The minimum direct gap, mean nearest-neighbour distance and density of 10 crystals of two elements were calculated with vdW-DF-cx in SIESTA and are listed below. Mean atomic mass: taken from the formula, not from the calculations.

```
crystal,structure,mean atomic mass (u),minimum direct gap (eV),mean nearest-neighbour distance (Å),density (g/cm³)
TiO2,C2/m,26.62,2.954,1.858,3.69
ZrO2,fluorite,41.07,3.710,2.203,6.22
GaN,zinc blende,41.87,1.646,1.964,5.96
SnO2,I4/m,50.24,1.578,2.092,5.30
GaS,R-3m,50.89,1.517,2.368,3.85
ZrS2,P4_2/nmc,51.78,0.800,2.547,4.23
TiGe,zinc blende,60.25,0.241,2.516,4.08
SiSe2,Ibam,62.01,1.823,2.324,3.68
InS,P6_3/mmc,73.44,0.737,2.554,4.63
GaSe,P6_3/mmc,74.35,0.797,2.475,4.96
```

Minimum direct gap and mean nearest-neighbour distance mostly run opposite: a larger minimum direct gap usually means a smaller mean nearest-neighbour distance. An exception: the minimum direct gap of ZrO2 is larger than that of GaN (3.710 eV against 1.646 eV), but its mean nearest-neighbour distance is larger (2.203 Å against 1.964 Å). InS has the largest mean nearest-neighbour distance in the table, 2.554 Å, and TiO2 the smallest, 1.858 Å.